Results for crystals of space group R3m, isotopically pure lattice thermal conductivity at 300 K, lattice parameter a and density

The table lists isotopically pure lattice thermal conductivity at 300 K, lattice parameter a and density for 10 crystals of space group R3m, all calculated with PBEsol in GPAW.

| crystal | lattice thermal conductivity at 300 K, single isotopes (W/(m K)) | a (Å) | density (g/cm³) |
|---|---|---|---|
| GeTe | 4.3 | 4.156 | 6.40 |
| GaAlAs2 | 34.8 | 4.023 | 4.45 |
| AlInP2 | 36.1 | 4.009 | 3.71 |
| GeSe | 4.1 | 3.915 | 5.78 |
| ZnBeSe2 | 26.3 | 3.810 | 4.91 |
| AlBAs2 | 56.8 | 3.678 | 4.29 |
| ZnBeS2 | 31.9 | 3.610 | 3.44 |
| B2SbAs | 370.1 | 3.537 | 5.78 |
| AlBP2 | 61.8 | 3.507 | 2.61 |
| AlBAsN | 140.8 | 3.252 | 4.24 |

Set side by side, lattice parameter a and isotopically pure lattice thermal conductivity at 300 K mostly run against each other, a larger lattice parameter a going with a lower isotopically pure lattice thermal conductivity at 300 K. An exception is GaAlAs2 against GeSe. Its lattice parameter a is larger (4.023 Å against 3.915 Å), yet its isotopically pure lattice thermal conductivity at 300 K is higher (34.8 W/(m K) against 4.1 W/(m K)). One more exception: AlInP2 has a larger lattice parameter a than ZnBeSe2 (4.009 Å against 3.810 Å), and yet its isotopically pure lattice thermal conductivity at 300 K of 36.1 W/(m K) is higher than ZnBeSe2's 26.3 W/(m K). At the top of the range sits B2SbAs, with an isotopically pure lattice thermal conductivity at 300 K of 370.1 W/(m K). GeSe is at the bottom with 4.1 W/(m K). Although B2SbAs and AlBP2 hardly differ in lattice parameter a (3.537 Å versus 3.507 Å), their isotopically pure lattice thermal conductivity at 300 K values, 370.1 W/(m K) and 61.8 W/(m K), are clearly different. Averaged over the 4 crystals that contain boron, the isotopically pure lattice thermal conductivity at 300 K is 157.4 W/(m K). The remaining crystals average 22.9 W/(m K).